Calculated distance to the site's neighbours, change in volume per atom, substitution energy and density of states near the Fermi level for cobalt-doped crystals

The distance to the site's neighbours, change in volume per atom, substitution energy and density of states near the Fermi level of 12 cobalt-doped crystals are tabulated below. I obtained them from calculations with r2SCAN+rVV10, carried out in the unnamed code.

| crystal | crystal structure | defect | mean distance to neighbours (Å) | change in volume (%) | substitution energy (eV) | DOS within 0.4 eV of the Fermi level (states/eV per atom) |
|---|---|---|---|---|---|---|
| FeSi | CsCl type | Co-doped, cell of 32 atoms | 2.358 | 0.236 | 0.064 | 0.227 |
| MnAl2FeRh4 | P4/mmm | Co-doped, cell of 32 atoms | 2.584 | −0.576 | 1.245 | 0.232 |
| Ni3PtSi4 | Pm | Co-doped, cell of 32 atoms | 2.462 | −0.285 | −0.086 | 0.265 |
| Al3Ni2 | P-3m1 | Co-doped, cell of 45 atoms | 2.508 | −0.084 | 0.559 | 0.278 |
| MnAl12 | Im-3 | Co-doped, cell of 52 atoms | 2.653 | −0.052 | 0.036 | 0.281 |
| Ir5Sn7 | I4mm | Co-doped, cell of 36 atoms | 2.695 | −0.960 | 0.837 | 0.351 |
| Au | fcc | Co-doped, cell of 27 atoms | 2.845 | −1.049 | 1.160 | 0.474 |
| Ni2Ge | P6_3/mmc | Co-doped, cell of 36 atoms | 2.592 | −0.148 | 0.504 | 0.561 |
| Ir3W | P6_3/mmc | Co-doped, cell of 24 atoms | 2.692 | −1.010 | 0.696 | 0.563 |
| Ti5Ni4P4 | I4/m | Co-doped, cell of 26 atoms | 2.542 | −0.197 | 0.347 | 0.661 |
| Mn2Al | I4/mmm | Co-doped, cell of 27 atoms | 2.422 | −0.122 | 0.148 | 0.804 |
| Ti | hcp | Co-doped, cell of 36 atoms | 2.822 | −1.535 | 0.766 | 1.182 |

Crystals with a larger change in volume per atom tend to have a smaller distance to the site's neighbours, though not in every case. An example against the trend: Co-doped MnAl12 has a larger change in volume per atom than Co-doped Ni3PtSi4, −0.052 % compared with −0.285 %, and still a larger distance to the site's neighbours, 2.653 Å compared with 2.462 Å. Of all entries, Co-doped Au shows the largest distance to the site's neighbours (2.845 Å), while Co-doped FeSi shows the smallest distance to the site's neighbours (2.358 Å).